This table gives the shear modulus and minimum optical phonon frequency for 12 crystals that contain copper. The values come from calculations with PET-OMAD-S, done in UPET 0.3.1.

| crystal | structure | shear modulus (GPa) | min. optical phonon at Γ (cm⁻¹) |
|---|---|---|---|
| Cu3SbTe4 | I-42m | 17 | 51.4 |
| Cu3AgPt2 | Amm2 | 53 | 88.6 |
| Cu2O | Pn-3m | 4 | 36.4 |
| Ga3Cu2 | P-3m1 | 11 | 76.2 |
| Al5Cu6 | C2/c | 31 | 54.1 |
| TiAl4Cu | I4/mmm | 37 | 55.1 |
| Al6Cu2Ag | P2/m | 36 | 36.4 |
| Li2CuS2 | P-4m2 | 14 | 151.7 |
| NbCu3Se4 | P-43m | 22 | 73.5 |
| GaCu6Pb | Pmm2 | 35 | 67.9 |
| CaLaCu4Ge4 | C2/m | 42 | 42.0 |
| K3Cu3Sb2 | R-3m | 10 | −47.5 |

The minimum optical phonon frequency does not follow the shear modulus in any clear way in this table. The shear modulus of Cu3AgPt2 is 53 GPa, the highest in the table. The shear modulus of Cu2O is 4 GPa, the lowest. In this table, an imaginary frequency is listed as a negative number. Such a frequency shows that the structure is not stable in this form.